Crystals of three elements: calculated band gaps

We calculated the band gaps of 6 crystals of three elements using rev-vdW-DF2 as implemented in Quantum ESPRESSO, and the results are collected in the following table. The crystal structures used in these calculations had previously been relaxed at the PBE+D3(BJ) level. The mean atomic mass given in the table follows from the composition alone and does not depend on the calculations.

```
crystal         band gap (eV)  mean atomic mass (u)
AlBN2 (P-6m2)            1.99                  16.5
HfSnS4 (P-3m1)           0.84                  70.9
W3MoS8 (Imm2)            0.80                  75.3
MgSe3N (R-3)             0.00                  55.0
AlBP2 (P-6m2)            0.00                  24.9
AlBAs2 (P-6m2)           0.00                  46.9
```

In this set of crystals, knowing the mean atomic mass gives little indication of the band gap.